Calculations with LDA in VASP gave the band gaps of 10 crystals that contain fluorine, which are listed in the table. Before these calculations, the structures were relaxed with r2SCAN. The mean atomic mass in the table was not a calculated result but followed from the formula.

| crystal | structure | band gap (eV) | mean atomic mass (u) |
|---|---|---|---|
| SrF2 | fluorite | 6.6 | 42 |
| CaZnF4 | I4_1/a | 5.1 | 30 |
| K2TiF6 | P-3m1 | 4.9 | 27 |
| YOF | P4/nmm | 4.8 | 41 |
| Cs2SnPbF6 | P4/mmm | 1.8 | 71 |
| Tl2SnPbF6 | P4/mmm | 0.8 | 85 |
| Ba2Fe2Se2OF2 | I4/mmm | 0.0 | 66 |
| VCuI2F | P2/m | 0.0 | 77 |
| Sr2Ti2As2OF2 | I4/mmm | 0.0 | 53 |
| Sr2Ti2Bi2OF2 | I4/mmm | 0.0 | 83 |

In general, the band gap was smaller where the mean atomic mass was higher. Tl2SnPbF6 and Ba2Fe2Se2OF2 went against this tendency. Tl2SnPbF6 had the higher mean atomic mass (85 u against 66 u), yet its band gap (0.8 eV) was larger than that of Ba2Fe2Se2OF2 (0.0 eV).